Below are the elastic constant C44 and formation energy for 13 crystals of space group F-43m. All values come from PET-OMat-S calculations that I ran in UPET.

```
crystal,C44 (GPa),formation energy (eV/atom)
AlAgRhRu,88.0,-0.0402
CoCuAgMo,71.5,0.4149
MnNiRhSi,65.8,-0.4319
LiAlCuAu,65.4,-0.3331
ZrPd5,65.0,-0.4118
LiInCuAu,52.9,-0.2940
Ni2AgSn,48.7,0.0910
LiGaCuAu,48.6,-0.3033
LiTlCuAu,35.0,-0.1628
YMgInAu,26.4,-0.5756
ZrHfNb4,25.5,0.0459
LiCdAuSn,16.1,-0.2591
CdAg2Pb,4.4,0.1055
```

I find the highest elastic constant C44 for AlAgRhRu, 88.0 GPa, and the lowest elastic constant C44 for CdAg2Pb, 4.4 GPa. Formation energy and elastic constant C44 do not appear to be related in any obvious way here. Going down the group in LiAlCuAu 65.4 GPa, LiGaCuAu 48.6 GPa, LiInCuAu 52.9 GPa, LiTlCuAu 35.0 GPa, the elastic constant C44 shows no steady trend.